The table lists the densities of states near the Fermi level of 11 crystals of four elements, calculated with PBEsol in GPAW 26.7.0. Before these calculations, the structures had been relaxed with PBE. Unlike the other columns, the mean atomic mass follows directly from the formula.

```json
[
  {"crystal": "FeCo2Ni4Pt (P4mm)", "mean atomic mass (u)": 75.4, "DOS within 0.2 eV of the Fermi level (states/eV per atom)": 0.995},
  {"crystal": "Co2Cu2SbAs (P4mm)", "mean atomic mass (u)": 73.6, "DOS within 0.2 eV of the Fermi level (states/eV per atom)": 0.824},
  {"crystal": "Co2PbCO (Fmmm)", "mean atomic mass (u)": 70.6, "DOS within 0.2 eV of the Fermi level (states/eV per atom)": 0.505},
  {"crystal": "Sr2RuSnO6 (C2/m)", "mean atomic mass (u)": 49.1, "DOS within 0.2 eV of the Fermi level (states/eV per atom)": 0.488},
  {"crystal": "ZrHfTiSe6 (P3m1)", "mean atomic mass (u)": 87.9, "DOS within 0.2 eV of the Fermi level (states/eV per atom)": 0.482},
  {"crystal": "CoPtRuSi6 (Imm2)", "mean atomic mass (u)": 58.2, "DOS within 0.2 eV of the Fermi level (states/eV per atom)": 0.371},
  {"crystal": "Ca4Ag2PbBi (R-3m)", "mean atomic mass (u)": 99.0, "DOS within 0.2 eV of the Fermi level (states/eV per atom)": 0.287},
  {"crystal": "NiPtRuSi6 (P3m1)", "mean atomic mass (u)": 58.2, "DOS within 0.2 eV of the Fermi level (states/eV per atom)": 0.262},
  {"crystal": "TaNbAsP (Imm2)", "mean atomic mass (u)": 94.9, "DOS within 0.2 eV of the Fermi level (states/eV per atom)": 0.173},
  {"crystal": "CdSnSeS (Pmm2)", "mean atomic mass (u)": 85.5, "DOS within 0.2 eV of the Fermi level (states/eV per atom)": 0.169},
  {"crystal": "SnGeSiC (R3m)", "mean atomic mass (u)": 57.9, "DOS within 0.2 eV of the Fermi level (states/eV per atom)": 0.051}
]
```

At 0.995 states/eV per atom, the density of states near the Fermi level of FeCo2Ni4Pt is the highest in the table. That of SnGeSiC, at 0.051 states/eV per atom, is the lowest. In this table, the density of states near the Fermi level and the mean atomic mass show no clear relation.